## Defect formation energy and outward shift of the neighbours across point defects in crystals that contain antimony

Here we give calculated defect formation energy and outward shift of the neighbours for 7 point defects in crystals that contain antimony. All values come from PET-OMAD-S runs in UPET.

\begin{tabular}{lrrrr}
\hline
crystal & crystal structure & defect & defect formation energy (eV) & mean outward shift of neighbours (Å) \\
\hline
Al4Sb2AsP & Pm & As-on-P antisite, cell of 32 atoms & 0.10 & 0.07 \\
Al2SbAs & R3m & Al vacancy (next to 1 As and 3 Sb), +1.5\% biaxial strain in the (0001) plane, cell of 51 atoms & 2.39 & -0.38 \\
SrCd2Sb2 & P-3m1 & Sr-on-Cd antisite, cell of 30 atoms & -0.87 & 0.17 \\
AlInSbN & R3m & Sb vacancy, cell of 27 atoms & 0.53 & -0.47 \\
In3SbAsP & Pm & P-on-In antisite (site 1 of 6), cell of 24 atoms & 1.49 & -0.11 \\
Ga2SbAs & P-4m2 & Sb vacancy, cell of 31 atoms & 2.15 & -0.49 \\
AlGa2InSb4 & Pmm2 & Ga-on-Sb antisite (next to 2 Al and 2 Ga), −1.6\% biaxial strain in the (001) plane, cell of 32 atoms & 1.50 & -0.18 \\
\hline
\end{tabular}

- In this set, the defect formation energy is highest for the Al vacancy in Al2SbAs (2.39 eV) and lowest for the Sr-on-Cd antisite in SrCd2Sb2 (-0.87 eV).
- Broadly, a larger outward shift of the neighbours goes with a lower defect formation energy in this set.
- The Ga-on-Sb antisite in AlGa2InSb4 runs against this trend: its outward shift of the neighbours is larger than that of the Sb vacancy in AlInSbN (-0.18 Å against -0.47 Å), yet its defect formation energy, at 1.50 eV, is higher than the 0.53 eV of the Sb vacancy in AlInSbN.
- Taken as a group, the 4 crystals that contain arsenic have a mean defect formation energy of 1.53 eV, while the others have one of 0.39 eV.

Energies of the defects, all neutral, refer to exchange of atoms with the pure elements.